We calculated the mean nearest-neighbour distance and band gap of 11 crystals of four elements with LAK as implemented in VASP, and the table that follows reports the values obtained.

| crystal | structure | mean nearest-neighbour distance (Å) | band gap (eV) |
|---|---|---|---|
| SrSn2PbO6 | P-6m2 | 2.24 | 3.12 |
| NaPCO | R3m | 1.64 | 2.78 |
| HfCdMoO6 | P312 | 2.00 | 2.55 |
| Ca2TiPbO6 | Fm-3m | 2.15 | 2.42 |
| CuCSN | P6_3mc | 1.48 | 2.32 |
| AlGaInP3 | P3m1 | 2.41 | 1.87 |
| SrPt2PbO6 | P-6m2 | 2.19 | 1.36 |
| Sr2AgSbO6 | I4/m | 2.13 | 0.92 |
| ZnInAsSe | R3m | 2.53 | 0.82 |
| Sr2TiBr2N2 | I4/mmm | 2.48 | 0.32 |
| HfTaV2Ge2 | P4mm | 2.64 | 0.00 |

As a rule, though not without exceptions, the crystals with a larger mean nearest-neighbour distance are those with a smaller band gap. An exception to the trend appears when SrSn2PbO6 is compared with CuCSN. The mean nearest-neighbour distance of SrSn2PbO6, 2.24 Å, is larger than that of CuCSN, 1.48 Å, and still its band gap is larger, 3.12 eV against 2.32 eV. If only the 6 crystals that contain oxygen are considered, the average band gap is 2.19 eV, whereas the other crystals give an average of 1.07 eV.